For 20 crystals of four elements, we calculated the mean nearest-neighbour distances with MACE-MPA-0, using MACE. The results are collected in the following table. The mean atomic mass is taken from the formula of each crystal rather than from the calculations.

| crystal | mean nearest-neighbour distance (Å) | mean atomic mass (u) |
|---|---|---|
| Al2Cd3HgPd2 (Pm) | 2.6902 | 100.6 |
| NbWMo2Ge8 (Pmmm) | 2.7221 | 87.5 |
| TaNbSiC (P4/mmm) | 2.3960 | 78.5 |
| NiRuSiGe (Pmn2_1) | 2.3870 | 65.1 |
| TaNbAg2O6 (C2) | 2.0141 | 58.6 |
| Ba2NbInO6 (P4/mmm) | 2.2146 | 57.8 |
| Sc2ZrAs2S2 (Pmmm) | 2.6222 | 56.4 |
| Sr2NbAuO6 (Fm-3m) | 2.1911 | 56.1 |
| AlGa3In2P6 (Cm) | 2.4183 | 54.3 |
| Y2ScInN4 (Cm) | 2.3219 | 49.2 |
| Ba2CaNb3O9 (Cmmm) | 2.2135 | 49.2 |
| ZrHfNb2O8 (P422) | 2.0283 | 48.6 |
| Ta2NbVO10 (Pm) | 1.8368 | 47.6 |
| MgZn3Cd2O6 (C2) | 2.0364 | 45.1 |
| SrCaZr2O6 (Amm2) | 2.1276 | 40.6 |
| ScMn2SbO6 (R3) | 2.0609 | 37.3 |
| Sc4In2BN7 (I4mm) | 1.9987 | 37.0 |
| MgFe4NiO8 (R3m) | 1.9909 | 31.0 |
| CaV4Mn3O12 (Im-3) | 2.0081 | 30.0 |
| Li6IClO2 (P4/mmm) | 2.1672 | 23.6 |

Of all crystals here, Ta2NbVO10 comes out with the smallest mean nearest-neighbour distance, 1.8368 Å. At the other end is NbWMo2Ge8, with 2.7221 Å. On the whole, a higher mean atomic mass tends to come with a larger mean nearest-neighbour distance. An exception: Ta2NbVO10 has a mean atomic mass of 47.6 u and Li6IClO2 one of 23.6 u, so the mean atomic mass of Ta2NbVO10 is higher. Even so, the mean nearest-neighbour distance of Ta2NbVO10 (1.8368 Å) is smaller than that of Li6IClO2 (2.1672 Å).